**Calculated volume per atom and minimum direct gap of crystals that contain antimony**

The table below lists the volume per atom and minimum direct gap of 9 crystals that contain antimony, as calculated with PBE in VASP.

```
crystal             volume per atom (Å³)  minimum direct gap (eV)
Al4GaSb5 (I-4)                      30.2                    0.936
Al2InSbAs2 (Cm)                     27.5                    0.582
Al3SbAs2 (Cm)                       25.7                    0.630
Al12Sb3As8P (Cm)                    24.8                    1.340
Co2SbAsS2 (P2_1)                    15.6                    0.671
MgSbF5 (P2_1/c)                     14.4                    4.223
Zr4BiSb3O14 (R-3m)                  13.9                    2.118
B5SbP4 (Imm2)                       12.9                    0.564
AlNi2SbO6 (R3)                      10.2                    0.929
```

The volume per atom ranges from 10.2 Å³ for AlNi2SbO6 to 30.2 Å³ for Al4GaSb5. From these data, no systematic connection between minimum direct gap and volume per atom can be identified. A mean volume per atom of 23.7 Å³ is obtained for the 5 crystals that contain aluminium, against 14.2 Å³ for all others.

Volumes calculated with PBE tend to be slightly larger than measured ones, so the densities are slightly too low.